For this numerical experiment the Fermi velocity and density of states near the Fermi level of 7 crystals that contain cobalt were calculated with LDA (VWN), using FLEUR, and the results are collected in the following table. The structures used here were not relaxed in the present calculations but had previously been relaxed with r2SCAN. The mean atomic mass in the table is not a result of the calculations but follows directly from the chemical formula.

```json
[
  {"crystal": "CoSi2 (fluorite)", "mean Fermi velocity (×10⁵ m/s)": 7.546, "mean atomic mass (u)": 38.4, "DOS within 0.2 eV of the Fermi level (states/eV per atom)": 0.3},
  {"crystal": "AlFeCo2 (Heusler)", "mean Fermi velocity (×10⁵ m/s)": 5.098, "mean atomic mass (u)": 50.2, "DOS within 0.2 eV of the Fermi level (states/eV per atom)": 0.3},
  {"crystal": "Al2CoRu (Heusler)", "mean Fermi velocity (×10⁵ m/s)": 4.382, "mean atomic mass (u)": 53.5, "DOS within 0.2 eV of the Fermi level (states/eV per atom)": 0.6},
  {"crystal": "AlCo (CsCl type)", "mean Fermi velocity (×10⁵ m/s)": 2.975, "mean atomic mass (u)": 43.0, "DOS within 0.2 eV of the Fermi level (states/eV per atom)": 0.4},
  {"crystal": "AlGaCo2 (Heusler)", "mean Fermi velocity (×10⁵ m/s)": 2.832, "mean atomic mass (u)": 53.6, "DOS within 0.2 eV of the Fermi level (states/eV per atom)": 0.6},
  {"crystal": "CdCo2Ge (Heusler)", "mean Fermi velocity (×10⁵ m/s)": 2.429, "mean atomic mass (u)": 75.7, "DOS within 0.2 eV of the Fermi level (states/eV per atom)": 0.9},
  {"crystal": "CrCo2Ge (Heusler)", "mean Fermi velocity (×10⁵ m/s)": 1.683, "mean atomic mass (u)": 60.6, "DOS within 0.2 eV of the Fermi level (states/eV per atom)": 0.7}
]
```

Within the table, CoSi2 has the highest Fermi velocity, at 7.546 ×10⁵ m/s, while CrCo2Ge has the lowest, at 1.683 ×10⁵ m/s. A general tendency emerges from the data, in that a lower Fermi velocity is usually found in crystals with a higher density of states near the Fermi level. Not all crystals follow the trend, as Al2CoRu and AlCo show. The density of states near the Fermi level is higher for Al2CoRu (0.6 states/eV per atom versus 0.4 states/eV per atom), but the Fermi velocity of Al2CoRu, 4.382 ×10⁵ m/s, is higher than that of AlCo, 2.975 ×10⁵ m/s.